### Density of states near the Fermi level, density and volume per atom of crystals that contain nickel

The following table contains calculated density of states near the Fermi level, density and volume per atom for 9 crystals that contain nickel. The calculations used RPBE as implemented in Quantum ESPRESSO 7.5.

| crystal | structure | DOS within 0.2 eV of the Fermi level (states/eV per atom) | density (g/cm³) | volume per atom (Å³) |
|---|---|---|---|---|
| ZrNi2 | cubic Laves | 1.041 | 8.0 | 14.51 |
| NiSiGe | half-Heusler | 0.353 | 5.9 | 14.99 |
| NiSi2 | fluorite | 0.304 | 4.7 | 13.66 |
| NiB | NiAs type | 0.565 | 6.6 | 8.75 |
| Ni2AgSn | Heusler | 0.621 | 9.3 | 15.34 |
| Al3Ni2Rh | P-3m1 | 0.581 | 6.4 | 12.96 |
| TaNi2Ru | P4/mmm | 0.899 | 12.3 | 13.46 |
| HfNi2 | cubic Laves | 0.622 | 11.5 | 14.26 |
| ScNi2 | cubic Laves | 0.810 | 6.3 | 14.25 |

TaNi2Ru has the highest density in the table, 12.3 g/cm³. The lowest value, 4.7 g/cm³, belongs to NiSi2. Where the density of states near the Fermi level is higher, the density is mostly higher too. Contrary to this tendency, the density of ZrNi2 (8.0 g/cm³) is lower than that of HfNi2 (11.5 g/cm³), even though the density of states near the Fermi level of ZrNi2 (1.041 states/eV per atom) is higher than that of HfNi2 (0.622 states/eV per atom).